Calculated density and volume per atom of elemental crystals

Listed below are 11 elemental crystals with their density and volume per atom, calculated in the unnamed code at the PBE level.

```
crystal  structure  density (g/cm³)  volume per atom (Å³)
W             Cmce             17.9                  17.0
Mo            R-3m              9.7                  16.5
Zn          I4/mmm              7.0                  15.5
Sb            Pnma              6.3                  32.0
V             P3m1              6.1                  13.9
Ga          P2_1/m              6.0                  19.2
Sb             P-1              5.8                  34.9
S            Ia-3d              2.6                  20.3
Al           Ia-3d              1.9                  23.7
Ca           Ia-3d              1.3                  50.8
Na          P4/mmm              1.0                  39.9
```

The density and the volume per atom tend to move in opposite directions: where the density is higher, the volume per atom is mostly smaller. W and V depart from this tendency. The density of W is higher (17.9 g/cm³ against 6.1 g/cm³), but its volume per atom is larger (17.0 Å³ against 13.9 Å³).

W has the larger volume per atom, yet it is denser than V. Its atoms are heavier on average, 183.8 u against 50.9 u. Since density is mean atomic mass divided by volume per atom, this accounts for the difference. The volume per atom ranges from 13.9 Å³ for V to 50.8 Å³ for Ca.